This table holds calculated elastic constant C12 and lattice parameter a for 16 crystals of space group Fm-3m that contain oxygen. The method was PET-OMat-S, run in UPET 0.3.1.

| crystal | C12 (GPa) | a (Å) |
|---|---|---|
| La2MnCoO6 | 143.30 | 7.81 |
| SrFeRu2O6 | 127.30 | 7.85 |
| Ba2TaAlO6 | 125.55 | 8.05 |
| LaAl2FeO6 | 123.70 | 7.50 |
| SrRu2PbO6 | 119.25 | 7.96 |
| MnZn6O8 | 117.92 | 8.63 |
| Sr2TaGaO6 | 110.94 | 7.98 |
| BaSrRu2O6 | 110.00 | 8.02 |
| La2FeCoO6 | 98.25 | 7.74 |
| KBaTa2O6 | 90.44 | 8.16 |
| Ba2MnMoO6 | 86.13 | 8.29 |
| Sr2MnBiO6 | 78.09 | 8.21 |
| Sr2GaBiO6 | 77.95 | 8.19 |
| Ba2LuNbO6 | 72.34 | 8.46 |
| Ba2LaNbO6 | 64.13 | 8.78 |
| Ba2CaTeO6 | 56.57 | 8.51 |

The elastic constant C12 tends to fall as the lattice parameter a rises. It is mostly lower where the lattice parameter a is larger. Ba2TaAlO6 and La2FeCoO6 break the tendency. With 8.05 Å, the lattice parameter a of Ba2TaAlO6 is larger than the 7.74 Å of La2FeCoO6. Its elastic constant C12, 125.55 GPa, is higher than the 98.25 GPa of La2FeCoO6. Split the table in two. The 7 crystals that contain barium average 86.45 GPa in elastic constant C12. The others average 110.74 GPa.